# Table of outward shift of the neighbours and density of states near the Fermi level for point defects in crystals that contain molybdenum

For 11 point defects in crystals that contain molybdenum, outward shift of the neighbours and density of states near the Fermi level were calculated with PBEsol in VASP 6.6.1 and are tabulated below.

| crystal | crystal structure | defect | mean outward shift of neighbours (Å) | DOS within 0.4 eV of the Fermi level (states/eV per atom) |
|---|---|---|---|---|
| CrMoN2 | P3m1 | N vacancy (site 1 of 4), cell of 31 atoms | 0.02 | 0.549 |
| Ru6WMo | P-6m2 | Ru vacancy (site 2 of 2), cell of 23 atoms | -0.01 | 0.978 |
| WMoN2 | P6_3/mmc | N vacancy, cell of 31 atoms | -0.02 | 0.400 |
| Re3MoO12 | P4/mmm | Mo-on-Re antisite (site 2 of 2), cell of 32 atoms | 0.01 | 0.185 |
| TaRuWMo | F-43m | Ru-on-Mo antisite, cell of 32 atoms | 0.05 | 0.780 |
| W3Mo5 | C2/m | W vacancy (next to 5 Mo and 3 W), cell of 31 atoms | -0.02 | 0.585 |
| HfMoPb2S4 | P-6m2 | Mo vacancy, cell of 31 atoms | -0.04 | 0.521 |
| WMo3N4 | P-6m2 | Mo vacancy (site 1 of 2), cell of 31 atoms | 0.02 | 0.381 |
| Hf2MoSiC4 | P3m1 | Si-on-Mo antisite, cell of 32 atoms | -0.09 | 0.287 |
| TiMo3CN3 | P3m1 | Mo vacancy (site 2 of 3), cell of 31 atoms | 0.08 | 0.419 |
| AlPtMo6 | Pm-3 | Mo vacancy, cell of 31 atoms | -0.02 | 0.754 |

The density of states near the Fermi level and the outward shift of the neighbours show no clear relation in this table. The density of states near the Fermi level spans from 0.185 states/eV per atom for the Mo-on-Re antisite in Re3MoO12 to 0.978 states/eV per atom for the Ru vacancy in Ru6WMo.